## Results for arsenic-doped crystals that contain nitrogen: gap between filled and empty levels and change in volume per atom

The table below lists the gap between filled and empty levels and change in volume per atom of 8 arsenic-doped crystals that contain nitrogen, calculated with PBEsol in the unnamed plane-wave code.

```
crystal     crystal structure                      defect  gap between filled and empty levels (eV)  change in volume (%)
Al3Ga2InN6                 Pm  As-doped, cell of 24 atoms                                       0.0                   6.5
YN                  rock salt  As-doped, cell of 54 atoms                                       0.0                   2.3
Mg3BN3               P6_3/mmc  As-doped, cell of 56 atoms                                       0.2                   3.8
Ba3ZnN2O               P4/mmm  As-doped, cell of 28 atoms                                       0.6                   4.7
GaN                  wurtzite  As-doped, cell of 36 atoms                                       0.8                   1.6
CuPN2                   I-42d  As-doped, cell of 40 atoms                                       1.7                   1.5
CuBC4N4                 P-43m  As-doped, cell of 40 atoms                                       2.7                   3.5
MgSiN2                 Pna2_1  As-doped, cell of 32 atoms                                       2.9                   5.0
```

For this set of crystals, the change in volume per atom neither rises nor falls consistently with the gap between filled and empty levels.